Calculations with PBEsol in GPAW provided the mean nearest-neighbour distance, band gap and electron affinity of the 7 films that contain sodium collected in the following table.

```
crystal	crystal structure	film	mean nearest-neighbour distance (Å)	band gap (eV)	electron affinity (eV)
NaBeAs(11-20)	P6_3/mmc	3.8 Å	2.3125	1.6	2.7
Na3LiS4(11-20)	P-6m2	6.5 Å	2.4008	1.2	3.0
Na3AlP2(001)	Ibam	9.0 Å	2.5829	1.0	2.9
NaBiTe2(11-20)	R3m	5.2 Å	2.8778	1.0	4.3
Na2Se3(110)	Cmc2_1	11.6 Å	2.6382	0.9	3.9
BaNaBi(10-10)	P-62m	22.3 Å	3.3524	0.3	2.4
NaZnAs(100)	P4/nmm	8.2 Å	2.6436	0.3	3.2
```

As a rule, though with some deviations, the crystals whose mean nearest-neighbour distance is larger are those whose band gap is smaller. One deviation concerns NaBiTe2(11-20) and Na2Se3(110). The mean nearest-neighbour distance is larger for NaBiTe2(11-20), at 2.8778 Å against 2.6382 Å, but the band gap of NaBiTe2(11-20), 1.0 eV, is larger than that of Na2Se3(110), 0.9 eV. Of all the entries, BaNaBi(10-10) shows the largest mean nearest-neighbour distance (3.3524 Å), while NaBeAs(11-20) shows the smallest mean nearest-neighbour distance (2.3125 Å).